Values of band gaps for crystals of space group P-4m2

The band gaps shown here for 6 crystals of space group P-4m2 come from r2SCAN+D4 calculations run in VASP. These calculations start from structures that were relaxed with PBE beforehand. No calculation is needed for the mean atomic mass, since the formula fixes it.

| crystal | band gap (eV) | mean atomic mass (u) |
|---|---|---|
| GaIn3As2P2 | 0.4 | 78 |
| AlInB2Sb4 | 0.0 | 81 |
| MgZnO2 | 2.4 | 30 |
| In2AsP | 0.3 | 84 |
| InBSb2 | 0.0 | 92 |
| ZnCdO2 | 0.4 | 52 |

On the whole, a higher mean atomic mass goes along with a smaller band gap in this table. Not every pair fits. The mean atomic mass of In2AsP is higher than that of AlInB2Sb4 (84 u against 81 u), and still the band gap of In2AsP is larger (0.3 eV against 0.0 eV).